# Iodine-doped crystals and their distance to the site's neighbours and change in volume per atom

We calculated the distance to the site's neighbours and change in volume per atom of 8 iodine-doped crystals with PBE+D3(BJ). The runs were done in VASP. The table shows the results.

<table>
<tr><th>crystal</th><th>crystal structure</th><th>defect</th><th>mean distance to neighbours (Å)</th><th>change in volume (%)</th></tr>
<tr><td>La4Te3S3</td><td>R3m</td><td>I-doped, cell of 30 atoms</td><td>3.22</td><td>-0.6</td></tr>
<tr><td>Sb2Te3</td><td>R-3m</td><td>I-doped, cell of 35 atoms</td><td>3.21</td><td>0.8</td></tr>
<tr><td>Mo2TeSe2S</td><td>P3m1</td><td>I-doped, cell of 24 atoms</td><td>2.73</td><td>2.9</td></tr>
<tr><td>Bi2TeSe</td><td>P3m1</td><td>I-doped, cell of 36 atoms</td><td>3.23</td><td>2.3</td></tr>
<tr><td>ZrHfSe4</td><td>P-3m1</td><td>I-doped, cell of 36 atoms</td><td>2.98</td><td>1.1</td></tr>
<tr><td>Ga2SeS</td><td>P3m1</td><td>I-doped, cell of 32 atoms</td><td>2.81</td><td>1.8</td></tr>
<tr><td>TiNbTe2Se2</td><td>Pm</td><td>I-doped, cell of 24 atoms</td><td>2.81</td><td>2.5</td></tr>
<tr><td>PtSnS4</td><td>P-3m1</td><td>I-doped, cell of 24 atoms</td><td>2.72</td><td>3.2</td></tr>
</table>

The largest value of the change in volume per atom is 3.2 %, for I-doped PtSnS4. The smallest is -0.6 %, for I-doped La4Te3S3. Crystals with a larger distance to the site's neighbours mostly have a smaller change in volume per atom. One exception is I-doped Bi2TeSe. It has a larger distance to the site's neighbours than I-doped Sb2Te3 (3.23 Å against 3.21 Å), but a larger change in volume per atom (2.3 % against 0.8 %). I-doped La4Te3S3 and I-doped Bi2TeSe are close in distance to the site's neighbours (3.22 Å and 3.23 Å). They are far apart in change in volume per atom (-0.6 % and 2.3 %).